The table below covers 18 crystals that contain aluminium. Its columns give the Poisson's ratio and bulk modulus. None of these values was measured. They come from MACE-MPA-0 calculations in MACE. The mean atomic mass is not a calculated result. It follows from the formula. These results say nothing about whether each crystal can be made. Some of them exist only on paper.

| crystal | Poisson's ratio | bulk modulus (GPa) | mean atomic mass (u) |
|---|---|---|---|
| Al2CuRu (P4/mmm) | 0.265 | 161 | 55 |
| TiTaAl2 (Pmmm) | 0.308 | 156 | 71 |
| TaAlCo2 (P4/mmm) | 0.350 | 207 | 81 |
| LuAl3 (P6_3/mmc) | 0.318 | 75 | 64 |
| AlIn3O6 (R32) | 0.311 | 170 | 47 |
| AlSbP2 (Cm) | 0.310 | 40 | 53 |
| Li2TiAl (Heusler) | 0.130 | 53 | 22 |
| Al3GaP2N2 (Pm) | 0.298 | 104 | 30 |
| Al5Ag (C2/m) | 0.379 | 82 | 40 |
| AlGaAg2Se4 (I-4) | 0.351 | 48 | 79 |
| Nb2AlGa5 (Cmmm) | 0.232 | 146 | 70 |
| Al3InSe4 (Pm-3m) | 0.314 | 53 | 64 |
| GaAlSb2 (P3m1) | 0.284 | 51 | 85 |
| Y2Sc2AlN5 (R3m) | 0.237 | 185 | 36 |
| AlIn3SbAs3 (R3m) | 0.317 | 52 | 90 |
| AlGa2In2As5 (Cm) | 0.309 | 59 | 77 |
| Al2Ga6SbAs7 (P3m1) | 0.299 | 66 | 70 |
| TiAl2Mo (Pmmm) | 0.368 | 176 | 49 |

Sort the crystals by the mean atomic mass, and the Poisson's ratio shows no clear pattern. The Poisson's ratio spans a range from 0.130 for Li2TiAl to 0.379 for Al5Ag.